The ionisation energy, electron affinity and band gap of films with (100) faces

Using PBE+D3(BJ) calculations run in CP2K, the ionisation energy, electron affinity and band gap were determined for 11 films with (100) faces. The results are shown below. The crystal structures were not relaxed with the method used for the properties but, in a preceding step, with PBEsol.

```
crystal,crystal structure,film,ionisation energy (eV),electron affinity (eV),band gap (eV)
KAgTe(100),P4/nmm,7.1 Å,3.382,2.5,0.9
Si2GeC(100),Pmn2_1,8.2 Å,4.731,4.5,0.3
Ga3In2As4P(100),I-4m2,6.1 Å,4.919,4.7,0.2
Al2GaSb2As(100),Imm2,8.5 Å,4.941,4.1,0.8
LaTeF(100),P4/nmm,8.5 Å,4.953,3.4,1.6
GaIn2As3(100),I-4m2,4.2 Å,5.012,3.9,1.1
In5As2P3(100),I-4m2,4.2 Å,5.303,3.6,1.7
Mg3Se2S(100),I-4m2,8.3 Å,6.332,3.4,2.9
Mg2Sn3O8(100),C2/m,14.8 Å,6.485,4.1,2.3
AlInO3(100),C2/m,6.3 Å,6.801,4.2,2.6
SiGeO4(100),Pmn2_1,8.3 Å,6.867,5.8,1.1
```

On the whole, the band gap follows the ionisation energy, with crystals of higher ionisation energy mostly showing a larger band gap. A counterexample is provided by SiGeO4(100), whose ionisation energy of 6.867 eV is higher than the 6.332 eV of Mg3Se2S(100), while its band gap of 1.1 eV is smaller than that of Mg3Se2S(100), which is 2.9 eV.

Ga3In2As4P(100) and KAgTe(100) also go against the tendency. Although the ionisation energy of Ga3In2As4P(100) is higher (4.919 eV compared with 3.382 eV for KAgTe(100)), its band gap of 0.2 eV is smaller than the 0.9 eV found for KAgTe(100). Taking the 3 crystals that contain gallium as one group, their mean band gap comes to 0.7 eV, against 1.7 eV for all other crystals in the table.